**Calculated electron affinity and band gap of films that contain sulfur**

Given below: electron affinity and band gap of 15 films that contain sulfur. All values were calculated with r2SCAN+rVV10, using the unnamed plane-wave code.

\begin{tabular}{lrrrr}
\hline
crystal & crystal structure & film & electron affinity (eV) & band gap (eV) \\
\hline
KCSN(010) & Pbcm & 9.9 Å & 1.5 & 4.7 \\
ZnS(11-20) & wurtzite & 3.8 Å & 2.9 & 3.6 \\
CdSO4(100) & Pmn2\_1 & 13.0 Å & 4.3 & 3.6 \\
Li3PS4(100) & I-42m & 5.5 Å & 2.9 & 3.1 \\
MgCdS2(11-20) & P3m1 & 8.1 Å & 3.6 & 3.0 \\
CdPbSeS(11-20) & R3m & 8.3 Å & 3.5 & 2.0 \\
CdS(10-10) & wurtzite & 10.7 Å & 4.4 & 1.8 \\
Pb3SeS2(010) & Immm & 12.0 Å & 3.1 & 1.5 \\
GaAg2BS4(100) & I-4 & 13.7 Å & 4.4 & 1.5 \\
AlCu2BS4(100) & I-4 & 7.6 Å & 4.3 & 1.4 \\
InAgS2(110) & Pna2\_1 & 10.6 Å & 4.9 & 1.1 \\
Cu2GeSe2S(100) & Cmc2\_1 & 11.5 Å & 4.2 & 0.7 \\
Cu2GeTeS2(100) & Imm2 & 7.8 Å & 4.7 & 0.5 \\
SnPbSeS(11-20) & R3m & 6.4 Å & 3.9 & 0.4 \\
CuSbS2(100) & Pnma & 6.0 Å & 4.8 & 0.3 \\
\hline
\end{tabular}

In most cases, the crystal with the larger electron affinity has the smaller band gap. Counterexample: CdSO4(100) and Pb3SeS2(010). Electron affinity: 4.3 eV and 3.1 eV. Band gap: 3.6 eV and 1.5 eV. So CdSO4(100) has the larger electron affinity and yet the larger band gap. Another exception follows from the values. Electron affinity: CdS(10-10) 4.4 eV, SnPbSeS(11-20) 3.9 eV. Band gap: CdS(10-10) 1.8 eV, SnPbSeS(11-20) 0.4 eV. Thus CdS(10-10) has the larger electron affinity of the two, while its band gap is larger. Average band gap of the 4 crystals that contain copper: 0.7 eV. Of the others: 2.4 eV.